Results for crystals that contain gallium: minimum direct gap, mean nearest-neighbour distance, density and formation energy

Calculations with optB86b-vdW in VASP yield the minimum direct gap, mean nearest-neighbour distance, density and formation energy of the 9 crystals that contain gallium in the table.

```
crystal             minimum direct gap (eV)  mean nearest-neighbour distance (Å)  density (g/cm³)  formation energy (eV/atom)
Ga4Te2SeS (P3m1)                       0.29                                2.502              5.0                       -0.44
AlGaSbP (P3m1)                         0.25                                2.455              4.2                       -0.28
GaInSe2 (P-6m2)                        0.42                                2.563              5.2                       -0.51
GaAs (zinc blende)                     0.23                                2.471              5.2                       -0.32
Sc3Ga3WO12 (R3)                        3.31                                1.939              5.8                       -2.76
GaInTe2 (P-6m2)                        0.26                                2.702              5.5                       -0.29
Al3Ga3WO12 (R3)                        3.09                                1.899              6.0                       -2.50
AlGa3P4 (P3m1)                         1.45                                2.369              3.6                       -0.46
Ga2TeSe (R3m)                          0.38                                2.519              5.2                       -0.42
```

The minimum direct gap of Sc3Ga3WO12, 3.31 eV, is the largest in the table, and that of GaAs, 0.23 eV, is the smallest. The minimum direct gap and the formation energy tend to move in opposite directions across the table. A counterexample is AlGaSbP, whose minimum direct gap of 0.25 eV is larger than the 0.23 eV of GaAs, while its formation energy, -0.28 eV/atom, is higher than the -0.32 eV/atom found for GaAs. Among the crystals, 3 contain tellurium. Their mean minimum direct gap is 0.31 eV, that of the others 1.46 eV.